This table collects calculated lattice parameter b and volume per atom for 12 crystals of space group P2_1/m, obtained with optB88-vdW in CP2K 2026.2.

```
crystal	b (Å)	volume per atom (Å³)
PtSeS	3.689	20.6
HfSeS	3.704	24.2
Sc3AlN4	3.115	10.7
PdPtSiGe	3.672	16.4
PdPtSi2	3.606	15.5
GeSeS	3.584	22.2
SnSeS	3.849	25.5
HfTiBr2N2	3.487	19.9
BaCSIN	4.744	26.8
ZrSi2N4	3.072	12.6
Si2GeN4	2.984	11.3
ZrSeS	3.745	24.7
```

The lattice parameter b and the volume per atom tend to rise together: a larger lattice parameter b usually goes with a larger volume per atom. Compared with GeSeS, PdPtSiGe has a larger lattice parameter b (3.672 Å against 3.584 Å) but a smaller volume per atom (16.4 Å³ against 22.2 Å³), which runs against the trend. PdPtSi2 and GeSeS have nearly the same lattice parameter b (3.606 Å and 3.584 Å) but clearly different volumes per atom (15.5 Å³ and 22.2 Å³). The volume per atom of BaCSIN, 26.8 Å³, is the largest value in the table, and that of Sc3AlN4, 10.7 Å³, is the smallest. Grouping the crystals shows that the 6 which contain sulfur reach a mean volume per atom of 24.0 Å³, against 14.4 Å³ for the others. Whether all of these crystals can be made is not shown by the calculations, and some exist only on paper.